Calculated elastic constant C11, shear modulus, longitudinal speed of sound and transverse speed of sound: crystals that contain germanium

In MACE 0.3.16, we ran MACE-MPA-0 calculations on 9 crystals that contain germanium. The table holds the resulting elastic constant C11, shear modulus, longitudinal speed of sound and transverse speed of sound.

\begin{tabular}{lrrrrr}
\hline
crystal & structure & C11 (GPa) & shear modulus (GPa) & longitudinal speed of sound (km/s) & transverse speed of sound (km/s) \\
\hline
GeSiO3 & cubic perovskite & 323 & 115 & 8.77 & 4.700 \\
Co4SiGe3 & R3 & 309 & 90 & 6.01 & 3.288 \\
V2Ni6Si3Ge & P3m1 & 264 & 35 & 5.52 & 2.208 \\
Ti3Ir3Si2Ge & P-62m & 276 & 74 & 5.27 & 2.658 \\
SiGe11 & P3m1 & 140 & 43 & 5.16 & 2.951 \\
Co5Pt3SiGe3 & P3m1 & 272 & 32 & 4.42 & 1.651 \\
NiPdGe & P-62m & 212 & 28 & 4.41 & 1.727 \\
LiZnGe & P6\_3mc & 103 & 17 & 3.81 & 1.867 \\
Ge7Sn2Pb3 & P3m1 & 66 & 13 & 3.08 & 1.447 \\
\hline
\end{tabular}

Of all crystals in the table, GeSiO3 has the highest transverse speed of sound (4.700 km/s), and Ge7Sn2Pb3 has the lowest transverse speed of sound (1.447 km/s). If you compare the shear modulus and the transverse speed of sound column, you will see that a higher shear modulus mostly goes with a higher transverse speed of sound.

Not every pair fits. Take Co5Pt3SiGe3 (shear modulus 32 GPa, transverse speed of sound 1.651 km/s) and LiZnGe (shear modulus 17 GPa, transverse speed of sound 1.867 km/s): Co5Pt3SiGe3 has the higher shear modulus, yet its transverse speed of sound is lower. Among the crystals in the table, 6 contain silicon. Their mean transverse speed of sound is 2.909 km/s, compared with 1.680 km/s for all others.